**The change in volume per atom and distance to the site's neighbours of point defects in crystals that contain tin as calculated**

Here we gather the calculated change in volume per atom and distance to the site's neighbours of 16 point defects in crystals that contain tin. Every value was obtained with PBEsol using Quantum ESPRESSO 7.5.

```
crystal     crystal structure                      defect  change in volume (%)  mean distance to neighbours (Å)
SnSiO4                     P2                     4.17% N                 -1.51                            1.769
CuSnO2                 P4/nmm                      25% Li                  3.00                            2.017
Sn3N4                  P6_3/m   O-doped, cell of 28 atoms                  0.88                            2.089
SnC               zinc blende                       25% B                  3.60                            2.220
Si3Sn5                  P-43m   B-doped, cell of 32 atoms                 -2.63                            2.311
Li8SnO6                   R-3                    12.5% Pb                 22.52                            2.330
Sc2SnS4                P4/mmm                     12.5% N                 -7.28                            2.389
Cu2ZnSnS4               I-42m  Ag-doped, cell of 32 atoms                  0.81                            2.454
Si7Sn3                  I-4m2                    16.7% Al                 -1.75                            2.630
Sn                    diamond  As-doped, cell of 32 atoms                 -0.59                            2.736
SiSn                     Pmma                      25% Sb                  8.09                            2.776
Nb3Sn                   Pm-3n                      25% As                 -2.27                            2.844
SnS                 rock salt  Pb-doped, cell of 32 atoms                  0.54                            2.920
Sn4PbTe4Se             I4/mmm                      25% Sb                 -1.96                            3.076
Sn4PbTe5               I4/mmm                      25% Sb                 -0.59                            3.142
BaSn2                   P-3m1                      25% Cs                  3.44                            3.549
```

Of all the crystals in the table, Li8SnO6 with 12.5% Pb has the largest change in volume per atom, at 22.52 %, whereas Sc2SnS4 with 12.5% N has the smallest change in volume per atom, at -7.28 %. Comparing the distance to the site's neighbours with the change in volume per atom across the table, we find no consistent pattern connecting them.